For 8 crystals that contain sulfur, the table gives the density and mean nearest-neighbour distance obtained from r2SCAN+rVV10 calculations in the unnamed code.

```
crystal,structure,density (g/cm³),mean nearest-neighbour distance (Å)
ScInGeS,P3m1,4.43,2.58
HgPbS2,I4/mcm,8.68,2.74
CdSnS2,P4mm,5.01,2.62
WMo3Te5S3,Cm,7.30,2.53
As2SeS2,Cm,4.34,2.39
ScInCS,P3m1,4.13,2.21
SnPb4S5,I4/mmm,7.12,2.92
WMoS4,P-6m2,6.24,2.40
```

In general, a larger mean nearest-neighbour distance goes with a higher density in this table. The tendency does not hold for ScInGeS and WMoS4. Of the two, ScInGeS has the larger mean nearest-neighbour distance (2.58 Å against 2.40 Å), while its density is lower: 4.43 g/cm³ against 6.24 g/cm³. A further case runs counter to this pattern. Of the two, CdSnS2 has the larger mean nearest-neighbour distance (2.62 Å, against 2.53 Å for WMo3Te5S3), and still its density is lower, with 5.01 g/cm³ compared with 7.30 g/cm³. Nearly equal in mean nearest-neighbour distance, at 2.39 Å and 2.40 Å, As2SeS2 and WMoS4 still differ clearly in density, at 4.34 g/cm³ and 6.24 g/cm³.

It remains open from calculations of this kind whether all these crystals can be made, since some exist only on paper.